Crystals that contain nickel: density, bulk modulus and shear modulus

Calculated values of the density, bulk modulus and shear modulus follow for 13 crystals that contain nickel. The method is PET-OMat-S, and the program is UPET.

```
crystal      structure  density (g/cm³)  bulk modulus (GPa)  shear modulus (GPa)
CoNi9Pt2        P4/mmm             11.6               203.5                 90.1
MnCoNi2           Pmm2              8.6               153.3                 83.3
Fe4NiCu2Pt        Amm2             10.2               164.0                 65.9
Ta3Co2NiSi3       P3m1              9.8               174.7                 63.3
Li2Al4NiPt        R-3m              5.8               112.3                 62.8
Ni5Pt3Si7Ge         Pm              8.8               163.1                 61.7
Ni2CN           P4/mmm              7.1               242.8                 61.0
Hf2TiNiSi8          Pm              6.2               110.3                 59.4
CoNi2Mo2Si4       P3m1              6.3               171.4                 52.6
NiCu11           P-6m2              9.0               148.0                 51.6
LaCoNiGe2        I-4m2              7.6               103.1                 48.5
Co2Ni2Si7Ge       Fmm2              5.3               146.9                 45.9
TiNiSi4           F222              4.5               134.5                 38.8
```

A higher shear modulus generally goes with a higher density. An exception: Li2Al4NiPt, with a higher shear modulus than NiCu11 (62.8 GPa against 51.6 GPa), has a density of 5.8 g/cm³, which is lower than the 9.0 g/cm³ of NiCu11.